**Computed defect formation energy and outward shift of the neighbours of aluminium vacancies**

This table gives computed defect formation energy and outward shift of the neighbours for 8 aluminium vacancies. The calculations used PBEsol as implemented in the unnamed code.

```
crystal   crystal structure                                                                                defect  defect formation energy (eV)  mean outward shift of neighbours (Å)
Al5Ni3                 C2/m                                  Al vacancy (next to 6 Al and 6 Ni), cell of 31 atoms                          0.83                                  0.00
AlCu                   C2/m                                  Al vacancy (next to 3 Al and 8 Cu), cell of 29 atoms                          1.36                                 -0.04
TbAl4                  Imma                                            Al vacancy (6-fold site), cell of 29 atoms                          1.60                                 -0.15
Al4CuPt3                 R3                                  Al vacancy (next to 2 Cu and 5 Pt), cell of 31 atoms                          1.72                                 -0.01
TaNbAl6                Cmmm  Al vacancy (site 1 of 3), −0.75% biaxial strain in the (010) plane, cell of 31 atoms                          2.23                                 -0.03
Al4As3P                Amm2                                           Al vacancy (next to 4 As), cell of 63 atoms                          4.06                                 -0.27
Al2AsP                 P3m1                                            Al vacancy (site 5 of 6), cell of 47 atoms                          4.65                                 -0.01
ScAl3O6                  Cm                                            Al vacancy (site 2 of 3), cell of 29 atoms                         11.51                                  0.14
```

Knowing the defect formation energy of a crystal here does not indicate its outward shift of the neighbours in any clear way. The Al vacancy in ScAl3O6 has the highest defect formation energy in the table, at 11.51 eV. The Al vacancy in Al5Ni3 has the lowest, at 0.83 eV.